## Survey of shear modulus, elastic constant C44 and elastic constant C12 in crystals of four elements

Calculations with PBE+U in the unnamed code gave the shear modulus, elastic constant C44 and elastic constant C12 of the 10 crystals of four elements shown below.

| crystal | structure | shear modulus (GPa) | C44 (GPa) | C12 (GPa) |
|---|---|---|---|---|
| Ba2TiPbO6 | P4/mmm | 79.83 | 79.6 | 75.6 |
| Sr2ZrNbO6 | P4/mmm | 83.15 | 63.6 | 77.8 |
| Li2ZrWO6 | P4/m | 81.79 | 54.1 | 101.2 |
| La2HfPbO6 | R-3 | 43.83 | 37.8 | 95.9 |
| La2ZrPbO6 | R-3 | 43.16 | 37.0 | 94.5 |
| La2TiPbO6 | R-3 | 41.87 | 32.9 | 93.3 |
| La2SnPbO6 | R-3 | 40.13 | 32.8 | 90.2 |
| AlGaCu2O4 | P-3m1 | 62.31 | 27.6 | 77.6 |
| ScGaCu2O4 | P-3m1 | 46.45 | 20.7 | 74.1 |
| GaInCu2O4 | P-3m1 | 39.20 | 19.5 | 78.8 |

Crystals with a higher shear modulus tend to have a higher elastic constant C44 as well. The trend does not hold for AlGaCu2O4 against La2ZrPbO6. Although AlGaCu2O4 has a higher shear modulus, 62.31 GPa compared with 43.16 GPa, its elastic constant C44 of 27.6 GPa is lower than the 37.0 GPa of La2ZrPbO6. Of all entries, Ba2TiPbO6 has the highest elastic constant C44, at 79.6 GPa. GaInCu2O4 has the lowest, at 19.5 GPa. Averaged over the 3 crystals that contain copper, the elastic constant C44 is 22.6 GPa. The remaining crystals average 48.3 GPa. The series La2TiPbO6 32.9 GPa, La2ZrPbO6 37.0 GPa, La2HfPbO6 37.8 GPa shows a steady rise in elastic constant C44 down the group.